Computed values of change in volume per atom and substitution energy, lead-doped crystals

We ran r2SCAN calculations in VASP for 6 lead-doped crystals. The table gives the resulting change in volume per atom and substitution energy for each of them.

\begin{tabular}{lrrrr}
\hline
crystal & crystal structure & defect & change in volume (\%) & substitution energy (eV) \\
\hline
GaBN2 & P3m1 & Pb-doped, cell of 48 atoms & 2.66 & 6.55 \\
Ta3NbC4 & Cmmm & Pb-doped, cell of 32 atoms & 2.58 & 7.95 \\
Sc2Si2O7 & C2/m & Pb-doped, cell of 33 atoms & 2.46 & 7.68 \\
ScN & zinc blende & Pb-doped, cell of 32 atoms & 2.00 & 5.72 \\
In3Bi3S8 & R-3m & Pb-doped, cell of 28 atoms & 1.37 & -0.33 \\
YGa2InN4 & I-4 & Pb-doped, cell of 32 atoms & 0.59 & 5.12 \\
\hline
\end{tabular}

On the whole, a larger change in volume per atom tends to come with a higher substitution energy. Pb-doped GaBN2 and Pb-doped Ta3NbC4 go against this tendency. With a change in volume per atom of 2.66 %, Pb-doped GaBN2 is above Pb-doped Ta3NbC4 (2.58 %), while the substitution energy of Pb-doped GaBN2, 6.55 eV, is lower than that of Pb-doped Ta3NbC4, 7.95 eV. Of all crystals here, Pb-doped YGa2InN4 comes out with the smallest change in volume per atom, 0.59 %. At the other end is Pb-doped GaBN2, with 2.66 %. All defects here are neutral. Their energies refer to atoms exchanged with the pure elements.